This table holds calculated substitution energy, distance to the site's neighbours and change in volume per atom for 15 nitrogen-doped crystals. The method was PBE, and the program was VASP.

```
crystal	crystal structure	defect	substitution energy (eV)	mean distance to neighbours (Å)	change in volume (%)
ZrNb3Si2C6	P3m1	N-doped, cell of 36 atoms	-1.0	2.0109	-0.5
Cu2O	Pn-3m	N-doped, cell of 24 atoms	2.5	1.8181	-0.6
MgZnO2	R-3m	N-doped, cell of 32 atoms	5.0	2.1361	0.4
TaAlPb2O6	P4/mmm	N-doped, cell of 30 atoms	5.0	2.0255	0.3
NbSi3C4	P3m1	N-doped, cell of 32 atoms	-1.5	1.8907	-0.5
TaC	rock salt	N-doped, cell of 32 atoms	-0.8	2.3046	-0.1
SiSn3O8	Cmmm	N-doped, cell of 24 atoms	4.3	2.0364	1.0
Al2O3	R-3	N-doped, cell of 40 atoms	5.5	1.9863	0.7
Zn2CdS3	R3	N-doped, cell of 24 atoms	3.5	2.0417	-4.0
RuWO4	Cmmm	N-doped, −2% biaxial strain in the (010) plane, cell of 24 atoms	2.4	1.9092	0.0
HfMoC	P3m1	N-doped, cell of 27 atoms	-1.2	2.1964	-0.3
Si5SnC6	R3	N-doped, cell of 24 atoms	0.8	1.9990	0.0
MgGe2O5	Pc	N-doped, cell of 32 atoms	4.5	1.9308	0.2
NaTlO2	R-3m	N-doped, cell of 28 atoms	4.6	2.4687	0.7
Ti2CS	P6_3/mmc	N-doped, cell of 32 atoms	-1.3	2.1537	-0.3
```

The change in volume per atom is largest for N-doped SiSn3O8 and smallest for N-doped Zn2CdS3. The two values are 1.0 % and −4.0 %. In most cases, where the substitution energy is higher, the change in volume per atom is larger. The trend fails for N-doped Zn2CdS3 against N-doped HfMoC. Substitution energy: 3.5 eV and −1.2 eV. Change in volume per atom: −4.0 % and −0.3 %. The change in volume per atom of N-doped Zn2CdS3 is smaller despite the higher substitution energy. The 8 crystals that contain oxygen have a mean change in volume per atom of 0.3 %. The rest average −0.8 %. All defects are taken as neutral. Defect energies refer to exchange of atoms with the pure elements.